Below are 9 films that contain niobium with their density of states near the Fermi level and work function. All values come from PBE calculations run in PySCF 2.15.1. The crystal structures were relaxed beforehand with PBEsol.

\begin{tabular}{lrrrr}
\hline
crystal & crystal structure & film & DOS within 0.2 eV of the Fermi level (states/eV per atom) & work function (eV) \\
\hline
NbPSe(001) & Immm & 18.6 Å & 0.50 & 5.1 \\
TaNbAsP(010) & Imm2 & 6.8 Å & 0.51 & 4.8 \\
Nb3Au2(001) & I4/mmm & 22.7 Å & 0.76 & 4.8 \\
NbW2Si6(001) & Fmmm & 6.8 Å & 0.62 & 4.6 \\
NbW(010) & Cmmm & 13.5 Å & 0.77 & 4.6 \\
Ta2NbC3(10-10) & P-3m1 & 5.4 Å & 0.36 & 4.3 \\
NbSi2(0001) & P6\_222 & 6.6 Å & 0.88 & 4.2 \\
Nb2WMo2(0001) & R-3m & 9.2 Å & 0.88 & 4.0 \\
Nb2Mo9(111) & – & 10 Å, Nb at the surface & 1.00 & 3.6 \\
\hline
\end{tabular}

The work function and the density of states near the Fermi level tend to move in opposite directions: where the work function is larger, the density of states near the Fermi level is usually lower. Nb3Au2(001) goes against this tendency. Its work function is larger than that of Ta2NbC3(10-10) (4.8 eV against 4.3 eV), yet its density of states near the Fermi level is higher (0.76 states/eV per atom against 0.36 states/eV per atom). Of all entries, NbPSe(001) reaches the largest work function with 5.1 eV, while Nb2Mo9(111) stays at 3.6 eV, the smallest value listed.